Record of densities of states near the Fermi level for crystals that contain lanthanum

Runs in Elk 10.4.9 with PBE gave the densities of states near the Fermi level of the 14 crystals that contain lanthanum listed in the table. Geometry: relaxed with PBEsol prior to the calculations recorded here. Mean atomic masses were taken from the formulas, not from the calculations.

\begin{tabular}{lrr}
\hline
crystal & DOS within 0.2 eV of the Fermi level (states/eV per atom) & mean atomic mass (u) \\
\hline
LaVO3 (cubic perovskite) & 0.55 & 47.6 \\
LaCoO3 (cubic perovskite) & 0.78 & 49.2 \\
La2TiMoN4 (P-6m2) & 0.26 & 59.7 \\
LaRuSi3 (I4mm) & 0.37 & 64.8 \\
LaRhSi3 (I4mm) & 0.36 & 65.2 \\
LaRu2Si2 (I4/mmm) & 0.43 & 79.4 \\
LaCu2 (P6/mmm) & 0.61 & 88.7 \\
LaRh3B (Pm-3m) & 0.72 & 91.7 \\
LaGe2 (CdI2 type) & 0.62 & 94.7 \\
La2Ni2I (P-6m2) & 0.92 & 104.4 \\
LaRh2 (cubic Laves) & 0.47 & 114.9 \\
LaHg (CsCl type) & 1.36 & 169.8 \\
LaBi (rock salt) & 0.15 & 173.9 \\
LaPt2 (cubic Laves) & 0.38 & 176.4 \\
\hline
\end{tabular}

In this table, knowing the density of states near the Fermi level of a crystal said little about its mean atomic mass. At the top of the range for density of states near the Fermi level stood LaHg with 1.36 states/eV per atom, and at the bottom stood LaBi with 0.15 states/eV per atom.